Computed mean nearest-neighbour distance and surface energy of films with (11-20) faces

Recorded below are the mean nearest-neighbour distance and surface energy of 10 films with (11-20) faces. Every value was calculated with MACE-MPA-0 using MACE.

| crystal | crystal structure | film | mean nearest-neighbour distance (Å) | surface energy (J/m²) |
|---|---|---|---|---|
| TeO3(11-20) | R-3c | 12.6 Å | 1.9222 | 0.866 |
| B2SbAs(11-20) | R3m | 3.6 Å | 1.9902 | 0.657 |
| Ga2AsN(11-20) | R3m | 7.3 Å | 2.0592 | 0.314 |
| HfNbC2(11-20) | R-3m | 4.8 Å | 2.1908 | 2.956 |
| ZrHfN2(11-20) | P-6m2 | 9.5 Å | 2.1964 | 2.168 |
| AlCoCu(11-20) | P3m1 | 5.3 Å | 2.3811 | 1.491 |
| Si6SnPb(11-20) | R3m | 12.3 Å | 2.4489 | 0.630 |
| NiRu(11-20) | R-3m | 6.6 Å | 2.5244 | 2.518 |
| Al3Ga2Sb4As(11-20) | R3m | 4.3 Å | 2.5891 | 0.434 |
| HfGaAu(11-20) | P-6m2 | 6.7 Å | 2.7389 | 1.522 |

The highest surface energy belongs to HfNbC2(11-20) (2.956 J/m²) and the lowest to Ga2AsN(11-20) (0.314 J/m²). As far as this table goes, the mean nearest-neighbour distance does not follow the surface energy in any clear way. Dividing the table by whether the crystals contain arsenic gives a mean surface energy of 0.468 J/m² for the 3 that do and 1.736 J/m² for those that do not.